### Calculated formation energy and mean nearest-neighbour distance of crystals of four elements

The calculations covered 9 crystals of four elements. They were done in VASP with PBEsol. The table records the formation energy and mean nearest-neighbour distance for each.

```
crystal      structure  formation energy (eV/atom)  mean nearest-neighbour distance (Å)
La4BiSbO4       P4/nmm                      -2.762                                 2.60
Li4CuAsF3       P6/mmm                      -1.649                                 1.99
Ba2HgPdO4       P4/mmm                      -1.591                                 2.18
InAgSnO4        Pmc2_1                      -1.218                                 2.13
Ti3Cr2MoN6         P-6                      -1.051                                 1.97
ScHfCo4Si4        Cmmm                      -0.849                                 2.35
AlGa2AsN2           Pm                      -0.409                                 2.00
Al3Ga3As4N2       P3m1                      -0.266                                 2.19
Re6GeSnC2       P4/mmm                       0.511                                 2.21
```

The mean nearest-neighbour distance ranged from 1.97 Å for Ti3Cr2MoN6 to 2.60 Å for La4BiSbO4. Knowing the mean nearest-neighbour distance did not help to predict the formation energy here. The two were not clearly related.

These calculations did not show whether every crystal here can be made. Some exist only on paper.